### Table of surface energy, electron affinity, minimum direct gap and ionisation energy for films with (110) faces that contain phosphorus

Each row of the table is one of 10 films with (110) faces that contain phosphorus. The columns hold surface energy, electron affinity, minimum direct gap and ionisation energy. These were obtained from calculations with PBE in VASP.

\begin{tabular}{lrrrrrr}
\hline
crystal & crystal structure & film & surface energy (J/m²) & electron affinity (eV) & minimum direct gap (eV) & ionisation energy (eV) \\
\hline
YPbPSe(110) & P4/mmm & 11.8 Å & 0.3 & 3.3 & 0.19 & 3.4 \\
YPbPS(110) & P4/mmm & 5.8 Å & 0.4 & 2.9 & 0.56 & 3.2 \\
InP(110) & zinc blende & 16.9 Å & 0.6 & 4.3 & 0.88 & 5.2 \\
BP(110) & zinc blende & 11.3 Å & 1.9 & 5.3 & 1.12 & 5.5 \\
K3GaP2(110) & C2/c & 21.8 Å & 0.2 & 2.3 & 1.20 & 3.5 \\
Ga2AsP(110) & Pmc2\_1 & 10.3 Å & 0.5 & 3.8 & 1.25 & 5.1 \\
MgGeP2(110) & I-42d & 4.1 Å & 0.6 & 4.3 & 1.44 & 5.7 \\
AlP(110) & zinc blende & 17.4 Å & 0.9 & 4.5 & 1.57 & 5.7 \\
AgPS3(110) & C2/m & 17.0 Å & 0.0 & 4.3 & 1.60 & 5.7 \\
LiPS3(110) & C2/m & 5.6 Å & 0.0 & 4.3 & 2.10 & 6.4 \\
\hline
\end{tabular}

For LiPS3(110), the minimum direct gap is 2.10 eV. No other crystal in the table reaches this value. At the other end, YPbPSe(110) has the smallest minimum direct gap, 0.19 eV. In this table, a higher ionisation energy tends to go with a larger minimum direct gap. The tendency has exceptions. InP(110) and K3GaP2(110) are an example of an exception. Although the ionisation energy of InP(110) is higher, at 5.2 eV against 3.5 eV, its minimum direct gap is smaller, at 0.88 eV against 1.20 eV.